## Table of lattice parameter a and lattice parameter b for crystals of space group P2/m that contain nitrogen

Calculated values of lattice parameter a and lattice parameter b are given below for 7 crystals of space group P2/m that contain nitrogen. All calculations were performed with PET-MAD-S 1.6+D3(BJ) in UPET.

```
crystal,a (Å),b (Å)
YAl5N6,5.156,2.9600
Sc4Al2GaInN8,5.364,3.0825
YSc2Al3N6,5.496,3.0754
YSc2AlN4,5.517,3.1712
YSc2GaN4,5.558,3.1935
YSc5N6,5.563,3.2058
YSc2InN4,5.626,3.2757
```

In general, the lattice parameter a is larger where the lattice parameter b is larger. Not all crystals follow this pattern. For Sc4Al2GaInN8, the lattice parameter b is 3.0825 Å and thus larger than the 3.0754 Å of YSc2Al3N6, while the lattice parameter a of Sc4Al2GaInN8 (5.364 Å) is smaller than that of YSc2Al3N6 (5.496 Å). Whether all of these crystals can be made is not shown by calculations of this kind, and some exist only on paper.